Calculated lattice parameter a, heat capacity at 300 K and Poisson's ratio of crystals of space group Pm-3m that contain lead

For 18 crystals of space group Pm-3m that contain lead, the lattice parameter a, heat capacity at 300 K and Poisson's ratio given here were calculated with PET-OMAD-S, using UPET 0.3.1.

| crystal | a (Å) | isobaric heat capacity at 300 K (J/(K·mol of atoms)) | Poisson's ratio |
|---|---|---|---|
| Sc3PbC | 4.51 | 22 | 0.18 |
| Sc3PbB | 4.63 | 22 | 0.17 |
| Ca3PbS4 | 5.72 | 24 | 0.25 |
| Mg8GePb3 | 6.71 | 24 | 0.20 |
| Sr3PbO | 5.12 | 24 | 0.17 |
| Mg3PbS4 | 5.43 | 24 | 0.25 |
| Ca3PbSe4 | 5.94 | 25 | 0.26 |
| CdPb3F8 | 5.77 | 25 | 0.37 |
| Ca3PbTe4 | 6.34 | 25 | 0.26 |
| SrPb3S4 | 5.92 | 25 | 0.28 |
| YPb3S4 | 5.80 | 25 | 0.35 |
| CaPb3Se4 | 6.06 | 25 | 0.29 |
| Mg3PbSe4 | 5.67 | 25 | 0.25 |
| BaPb3F8 | 5.97 | 25 | 0.38 |
| SrPb3Se4 | 6.13 | 25 | 0.29 |
| SrPb3Te4 | 6.49 | 26 | 0.27 |
| Sn3PbTe4 | 6.33 | 26 | 0.28 |
| Pb4SeS3 | 5.96 | 26 | 0.30 |

Going down the group in the series SrPb3S4 0.28, SrPb3Se4 0.29, SrPb3Te4 0.27, the Poisson's ratio neither rises nor falls consistently. Taken as a whole, the data suggest that a higher Poisson's ratio is usually accompanied by a higher heat capacity at 300 K. The tendency does not hold for CdPb3F8 and SrPb3Te4. With a Poisson's ratio of 0.37, CdPb3F8 exceeds SrPb3Te4 (0.27) in this respect, but its heat capacity at 300 K of 25 J/(K·mol of atoms) is lower than that of SrPb3Te4, which is 26 J/(K·mol of atoms).